Work function, mean nearest-neighbour distance, surface energy and density of states near the Fermi level for films with (100) faces that contain silicon

Below are the work function, mean nearest-neighbour distance, surface energy and density of states near the Fermi level of 9 films with (100) faces that contain silicon. These were computed, not measured. We used PBEsol as run in VASP.

| crystal | crystal structure | film | work function (eV) | mean nearest-neighbour distance (Å) | surface energy (J/m²) | DOS within 0.2 eV of the Fermi level (states/eV per atom) |
|---|---|---|---|---|---|---|
| NiSi(100) | Pmmn | 10.4 Å | 4.8 | 2.3032 | 1.783 | 0.4 |
| ZrSi(100) | Pnma | 10.4 Å | 2.7 | 2.5601 | 2.577 | 0.5 |
| TiPtSi2(100) | Pmn2_1 | 6.0 Å | 4.6 | 2.4867 | 1.340 | 0.6 |
| Hf2SiC(100) | Imm2 | 7.7 Å | 3.9 | 2.1803 | 2.024 | 0.7 |
| Si4SnC(100) | Imm2 | 7.1 Å | 5.0 | 2.1520 | 1.008 | 0.3 |
| HfNi2Si2(100) | I4/mmm | 5.6 Å | 4.7 | 2.3218 | 2.510 | 0.8 |
| HfSi(100) | Pnma | 13.7 Å | 2.8 | 2.5454 | 2.720 | 0.5 |
| HfNiSi2(100) | Pmn2_1 | 7.7 Å | 4.2 | 2.4078 | 1.603 | 0.4 |
| TaWSi4(100) | Cmmm | 6.9 Å | 4.3 | 2.5667 | 2.483 | 0.7 |

Work function and surface energy tended to move in opposite directions. A larger work function usually came with a lower surface energy. Compare HfNi2Si2(100) with HfNiSi2(100). The work function of HfNi2Si2(100) was 4.7 eV, that of HfNiSi2(100) was 4.2 eV. The surface energy came to 2.510 J/m² and 1.603 J/m². So the surface energy of HfNi2Si2(100) was higher, against the tendency. HfSi(100) had the highest surface energy in the table, 2.720 J/m². Si4SnC(100) had the lowest, 1.008 J/m².